Calculations with PBE in the unnamed code supply the volume per atom and density of the 12 crystals of space group I4/mcm gathered in the following table.

| crystal | volume per atom (Å³) | density (g/cm³) |
|---|---|---|
| NaSb2 | 28.35 | 5.2 |
| Sr2Be | 35.86 | 2.8 |
| Zr2C | 15.25 | 7.1 |
| EuTe2 | 32.82 | 6.9 |
| Ba | 64.82 | 3.5 |
| AlC2 | 9.88 | 2.9 |
| LiCl | 22.55 | 1.6 |
| GaP2 | 16.66 | 4.4 |
| MgS | 24.06 | 1.9 |
| K2H | 34.16 | 1.3 |
| Na2N | 16.28 | 2.0 |
| Si2C | 11.50 | 3.3 |

Of the crystals listed, Ba has the largest volume per atom, 64.82 Å³, and AlC2 the smallest, 9.88 Å³. Judging from this table, the volume per atom says little about the density. For a crystal, the density follows from the mean atomic mass divided by the volume per atom. Taking u and Å³ as units, the factor 1.6605 gives the value in g/cm³.